The band gaps shown below were not measured but calculated, with LDA in GPAW, for 17 crystals of space group Amm2 that contain oxygen. The geometry of each crystal was taken from a previous relaxation, which used r2SCAN as its method. The mean atomic mass is listed only for comparison, since it can be found from the formula without any calculation.

| crystal | band gap (eV) | mean atomic mass (u) |
|---|---|---|
| ZnCdSn4O10 | 0.685 | 50.8 |
| SnPbBi2Cl2O4 | 1.418 | 87.9 |
| Ba2TiSnO6 | 2.070 | 53.7 |
| BaTiO3 | 2.110 | 46.6 |
| ZrSnPb2O6 | 2.265 | 72.0 |
| CaTi2PbO6 | 2.270 | 43.9 |
| ZrTiGe2O6 | 2.366 | 38.0 |
| K3Ta2NbB2O12 | 2.369 | 39.3 |
| CsLuTi2O6 | 2.406 | 50.0 |
| Zr3GeO8 | 2.652 | 39.5 |
| Ba2HfTiO6 | 2.672 | 59.7 |
| Hf2SnPb3O9 | 2.676 | 82.8 |
| ScTaPb2O6 | 2.746 | 73.6 |
| BaSrZr2O6 | 3.149 | 50.3 |
| RbScHf2O6 | 3.339 | 58.3 |
| KScHf2O6 | 3.341 | 53.7 |
| KYHf2O6 | 3.855 | 58.1 |

For these crystals, the mean atomic mass varies without any clear link to the band gap. A similar band gap does not guarantee a similar mean atomic mass, as ZrSnPb2O6 and CaTi2PbO6 show. With 2.265 eV and 2.270 eV, their band gap hardly differs, but the mean atomic mass is 72.0 u and 43.9 u respectively. Calculations like these cannot tell us whether every one of these crystals can actually be made, and some of them exist only on paper.